Crystals that contain selenium: effective electron mass and maximum zone-centre phonon frequency without LO shift

This table contains 14 crystals that contain selenium together with their effective electron mass and maximum zone-centre phonon frequency without LO shift, each calculated with LDA as implemented in the unnamed code.

```
crystal             electron mass (mₑ)  max. phonon at Γ, no LO shift (cm⁻¹)
CaTiSeO2 (Pmm2)                  0.444                                   638
Sc2SeO2 (I-4m2)                  0.209                                   603
Mg8Te2Se3S3 (P3m1)               0.215                                   394
Mg6TeSe3S2 (P3m1)                0.209                                   384
Mg2HgSeS2 (Cm)                   0.177                                   360
Zn2HgSeS2 (Cm)                   0.080                                   335
Zn6TeSe3S2 (P3m1)                0.109                                   333
BaSeS (Cc)                       0.245                                   328
SrSeS (Cc)                       0.198                                   321
WSe2 (P6_3/mmc)                  0.432                                   310
GaInSeS (R3m)                    0.106                                   297
ScAlGa2Se6 (R3)                  0.319                                   295
Cs2RbTaSe8 (I-42m)               0.625                                   292
ZnCd2Te2Se (Imm2)                0.055                                   190
```

Of the crystals in the table, CaTiSeO2 has the highest maximum zone-centre phonon frequency without LO shift (638 cm⁻¹) and ZnCd2Te2Se the lowest maximum zone-centre phonon frequency without LO shift (190 cm⁻¹). The data give no indication of a systematic dependence of the effective electron mass on the maximum zone-centre phonon frequency without LO shift. With maximum zone-centre phonon frequency without LO shift values of 295 cm⁻¹ and 292 cm⁻¹, ScAlGa2Se6 and Cs2RbTaSe8 are nearly identical in this respect, yet their effective electron mass values, 0.319 mₑ and 0.625 mₑ, differ clearly.